**Computed transverse speed of sound, mean nearest-neighbour distance and minimum optical phonon frequency for crystals of space group P2/m**

Here are transverse speed of sound, mean nearest-neighbour distance and minimum optical phonon frequency of 9 crystals of space group P2/m. Every number comes from a SevenNet-l3i5 calculation in SevenNet.

| crystal | transverse speed of sound (km/s) | mean nearest-neighbour distance (Å) | min. optical phonon at Γ (cm⁻¹) |
|---|---|---|---|
| HfTiMo2 | 1.6 | 2.74 | 88.0 |
| WMo3 | 2.1 | 2.74 | 108.8 |
| NbWMo2 | 2.2 | 2.73 | 110.9 |
| NbMo3 | 2.2 | 2.71 | 120.0 |
| FeCo2Pt | 2.5 | 2.59 | -31.1 |
| CoNiRu2 | 2.6 | 2.58 | 61.1 |
| FeCo2Pd | 2.8 | 2.59 | -70.0 |
| FeCo2Ni | 2.8 | 2.50 | 86.9 |
| Sc2AlIn3N6 | 3.8 | 2.22 | 97.1 |

There is an inverse tendency between transverse speed of sound and mean nearest-neighbour distance. Where the transverse speed of sound is higher, the mean nearest-neighbour distance is mostly smaller. The tendency breaks for FeCo2Pd and CoNiRu2. Although the transverse speed of sound of FeCo2Pd (2.8 km/s) is higher than that of CoNiRu2 (2.6 km/s), the mean nearest-neighbour distance of FeCo2Pd (2.59 Å) is larger than that of CoNiRu2 (2.58 Å). The transverse speed of sound of Sc2AlIn3N6 is the highest in the set (3.8 km/s), and that of HfTiMo2 is the lowest (1.6 km/s). Splitting the table, the 4 crystals that contain molybdenum average 2.0 km/s in transverse speed of sound, against 2.9 km/s for all others.

In this table an imaginary frequency is listed as a negative number. Any such entry shows that the structure, as given, is not stable.